Included here are 12 crystals that contain cobalt, each with its density of states near the Fermi level and maximum atomic spin moment. The calculations were carried out in Quantum ESPRESSO at the PBE level.

```
crystal     structure  DOS within 0.2 eV of the Fermi level (states/eV per atom)  max. spin moment of an atom (μB)
AlFe2Co3       P4/mmm                                                        0.4                             2.840
La2AlCo2As       P4mm                                                        0.7                             0.585
Co3W         P6_3/mmc                                                        0.7                             0.391
FeCoNiPt         Pmmm                                                        0.7                             2.966
AlCoNiIr        F-43m                                                        0.8                             1.393
CoAg           P4/nmm                                                        0.8                             1.826
Fe2CoNi         I-4m2                                                        0.8                             2.747
Y2AlCo2As        P4mm                                                        0.9                             0.241
MnCo2Au          Pmm2                                                        0.9                             3.395
CoHgPb4          I422                                                        0.9                             1.565
Fe4Co3             R3                                                        1.0                             2.608
Mn2FeCo         F-43m                                                        1.0                             2.664
```

There is no discernible trend connecting maximum atomic spin moment with density of states near the Fermi level in this set. Averaged over the 5 entries that contain iron, the maximum atomic spin moment is 2.765 μB, compared with 1.342 μB for the rest. MnCo2Au has the largest maximum atomic spin moment of all entries, at 3.395 μB. At the other end is Y2AlCo2As, with 0.241 μB.